Here are the volume per atom and Debye temperature of 7 crystals of 5 elements, as obtained from PBEsol calculations with the unnamed plane-wave code.

```
crystal       structure  volume per atom (Å³)  elastic Debye temperature (K)
LiCuHgPbTe4         I-4                31.510                            138
AlGaCuAgTe4         I-4                28.293                            209
CaMgGaAgSe4         I-4                27.057                            162
Zn2AlAgSe3S          Cm                22.327                            264
Ca6Ag6SbAsP4        P-6                20.184                            338
Li5MoAsPN          Pmmm                12.734                            545
Mg4SiGeSn2N8         P1                12.538                            575
```

There is a tendency for the volume per atom to be smaller where the Debye temperature is higher. An exception to this is AlGaCuAgTe4 compared with CaMgGaAgSe4. Its Debye temperature is higher (209 K against 162 K), and still its volume per atom (28.293 Å³) is larger than that of CaMgGaAgSe4 (27.057 Å³). The 4 crystals that contain silver have a mean Debye temperature of 243 K, against 419 K for the rest.